Crystals that contain manganese: maximum instantaneous d-shell moment and maximum lasting d-shell moment

This table covers 11 crystals that contain manganese. Its columns hold the maximum instantaneous d-shell moment and maximum lasting d-shell moment, which we obtain from PBEsol+DMFT calculations in w2dynamics 1.1.5 on the bands of Quantum ESPRESSO 7.5. All structures here are relaxed beforehand with r2SCAN. DMFT describes the paramagnet at 600 K. The formula gives the mean atomic mass directly, independent of the calculations.

```
crystal	structure	mean atomic mass (u)	max. instantaneous moment of a d shell (μB)	max. lasting moment of a d shell (μB)
Mn2Al	I4/mmm	45.6	2.003	0.357
TiMn2Ga5	I4/mmm	63.3	3.087	2.720
MnAlFe2	Heusler	48.4	3.143	2.798
Mn4C3O	R-3m	34.0	3.231	2.904
MnCrCo2Ge2	P-3m1	61.7	3.425	3.197
Mn3Pb	P4mm	93.0	3.792	3.677
MnBiO3	R3m	62.4	4.002	3.873
Sr3Mn2O5	Immm	45.3	4.634	4.586
Mn2GaAgSe4	I-42m	75.4	4.826	4.805
Mn3BeSe4	P-43m	61.2	4.831	4.811
Mn3TeO6	R-3	38.8	4.869	4.854
```

The maximum instantaneous d-shell moment is largest for Mn3TeO6 and smallest for Mn2Al: 4.869 μB against 2.003 μB. If we sort the crystals by maximum instantaneous d-shell moment, they stand in exactly the same order as when we sort them by maximum lasting d-shell moment.